### Results for point defects in crystals that contain aluminium: change in volume per atom and substitution energy

Listed are 11 point defects in crystals that contain aluminium with their change in volume per atom and substitution energy, each calculated with PET-OMAD-S in UPET.

| crystal | crystal structure | defect | change in volume (%) | substitution energy (eV) |
|---|---|---|---|---|
| Al2SbAs | P-4m2 | In-doped, cell of 32 atoms | 1.137 | 0.31 |
| NbAl5 | R-3c | Si-doped, cell of 36 atoms | -0.381 | 0.06 |
| CaAl8Au4Si | P4mm | Pt-doped, cell of 28 atoms | -0.537 | -1.01 |
| AlGaIn2Sb3As | Amm2 | Si-doped, cell of 32 atoms | -0.187 | 0.94 |
| Al3Ni | Pmmm | Zn-doped, cell of 32 atoms | -0.370 | -0.14 |
| MgAl2 | I4_1/amd | Si-doped, +1.5% biaxial strain in the (001) plane, cell of 24 atoms | -0.594 | -0.03 |
| MgAlAu2 | P6_3/mmc | Ga-doped, cell of 32 atoms | 0.150 | 0.31 |
| AlGa2In3As6 | P3m1 | Sn-doped, cell of 36 atoms | 1.522 | 1.53 |
| AlGaBiAs | R3m | Pb-doped, cell of 28 atoms | 2.338 | 0.97 |
| V2AlC | P6_3/mmc | Ga-doped, cell of 32 atoms | -0.136 | -0.07 |
| AlMo3 | Pm-3n | Hg-doped, cell of 32 atoms | 0.964 | 2.13 |

No crystal in the table exceeds the substitution energy of Hg-doped AlMo3 (2.13 eV), and none falls below that of Pt-doped CaAl8Au4Si (-1.01 eV). As a tendency, crystals whose change in volume per atom is larger also have a higher substitution energy.

A counterexample is Zn-doped Al3Ni, whose change in volume per atom of -0.370 % is larger than the -0.594 % of Si-doped MgAl2, while its substitution energy, -0.14 eV, is lower than the -0.03 eV found for Si-doped MgAl2. For the 3 crystals that contain gallium, the substitution energy averages 1.15 eV. The remaining crystals average 0.19 eV. Energies are for neutral defects whose atoms are exchanged with the pure elements.